Density and volume per atom of crystals of three elements

Calculations with PBEsol in VASP 6.6.1 give the density and volume per atom of 9 crystals of three elements, collected in the table below. Mean atomic mass comes straight from the formula rather than from the calculations.

```
crystal            density (g/cm³)  mean atomic mass (u)  volume per atom (Å³)
P2SO2 (I4/mmm)                 3.7                 25.20                11.355
NaNiS2 (C2/c)                  3.4                 36.45                17.917
Al3SbN2 (Imm2)                 4.4                 38.45                14.374
ScTaB2 (Pmn2_1)                8.7                 61.88                11.854
Sc6TiTe2 (P-62m)               4.7                 63.64                22.388
TiAl3Pt (P3m1)                 6.3                 64.78                17.012
HfAlCu2 (Heusler)              9.6                 83.14                14.425
ZrHf3Si4 (Pm)                  9.1                 92.38                16.834
GaRu2Bi (P2_1)                12.1                120.21                16.444
```

Looking at density alone, GaRu2Bi leads with 12.1 g/cm³, and NaNiS2 trails with 3.4 g/cm³. By and large, the higher the mean atomic mass, the higher the density. NaNiS2 and P2SO2 go against this tendency. NaNiS2 has the higher mean atomic mass (36.45 u against 25.20 u), yet its density is lower than that of P2SO2: 3.4 g/cm³ compared with 3.7 g/cm³. Heavier atoms would normally mean higher density, but NaNiS2 is less dense than P2SO2 because its atoms take up more room, 17.917 Å³ each against 11.355 Å³.